**Results for nitrogen-doped crystals: density of states near the Fermi level, substitution energy and distance to the site's neighbours**

For 8 nitrogen-doped crystals, the density of states near the Fermi level, substitution energy and distance to the site's neighbours were calculated with PBEsol in the unnamed plane-wave code. The values are collected in the following table.

<table>
<tr><th>crystal</th><th>crystal structure</th><th>defect</th><th>DOS within 0.4 eV of the Fermi level (states/eV per atom)</th><th>substitution energy (eV)</th><th>mean distance to neighbours (Å)</th></tr>
<tr><td>Mn3SnC</td><td>Pm-3m</td><td>N-doped, cell of 35 atoms</td><td>0.80</td><td>-0.939</td><td>1.8972</td></tr>
<tr><td>In2FeS4</td><td>spinel</td><td>N-doped, cell of 28 atoms</td><td>0.37</td><td>2.069</td><td>1.9278</td></tr>
<tr><td>Ba2Nb5O9</td><td>P4/mmm</td><td>N-doped, cell of 32 atoms</td><td>0.23</td><td>2.532</td><td>2.0434</td></tr>
<tr><td>Ti2GaC</td><td>P6_3/mmc</td><td>N-doped, cell of 32 atoms</td><td>0.37</td><td>-2.272</td><td>2.0747</td></tr>
<tr><td>Mo2C</td><td>P-31m</td><td>N-doped, cell of 27 atoms</td><td>0.66</td><td>-0.811</td><td>2.0787</td></tr>
<tr><td>Ti8C5</td><td>R-3m</td><td>N-doped, cell of 52 atoms</td><td>0.48</td><td>-2.318</td><td>2.1306</td></tr>
<tr><td>Sc3InO</td><td>Pm-3m</td><td>N-doped, cell of 35 atoms</td><td>0.63</td><td>1.650</td><td>2.1806</td></tr>
<tr><td>La3AlO</td><td>Pm-3m</td><td>N-doped, cell of 40 atoms</td><td>0.65</td><td>2.739</td><td>2.4666</td></tr>
</table>

The distance to the site's neighbours and the substitution energy show no clear relation in this table.